# Change in volume per atom and distance to the site's neighbours of point defects in crystals that contain silver

For 6 point defects in crystals that contain silver, the change in volume per atom and distance to the site's neighbours are given in the following table. The values were obtained from calculations with N12 in VASP 6.6.1.

```
crystal	crystal structure	defect	change in volume (%)	mean distance to neighbours (Å)
AlAgO2	P6_3/mmc	Pb-doped, cell of 32 atoms	6.91	2.145
Ag3PS4	Pmn2_1	Se-doped, cell of 32 atoms	0.89	2.203
InAgO2	R-3m	Hg-doped, cell of 28 atoms	1.48	2.342
AgBiTe2	R-3m	P-doped, cell of 28 atoms	-1.77	2.636
MgAg2SnTe4	I-42m	In-doped, cell of 40 atoms	0.83	2.837
InAgSe2	R-3m	Hg-doped, cell of 28 atoms	-0.14	2.864
```

Of all crystals in the table, Pb-doped AlAgO2 has the largest change in volume per atom, 6.91 %, while P-doped AgBiTe2 has the smallest change in volume per atom, -1.77 %. As a rule, crystals with a larger distance to the site's neighbours are seen to have a smaller change in volume per atom, although there are exceptions. The trend does not hold everywhere. Compared with Se-doped Ag3PS4, Hg-doped InAgO2 has a larger distance to the site's neighbours (2.342 Å against 2.203 Å), but its change in volume per atom is larger (1.48 % against 0.89 %).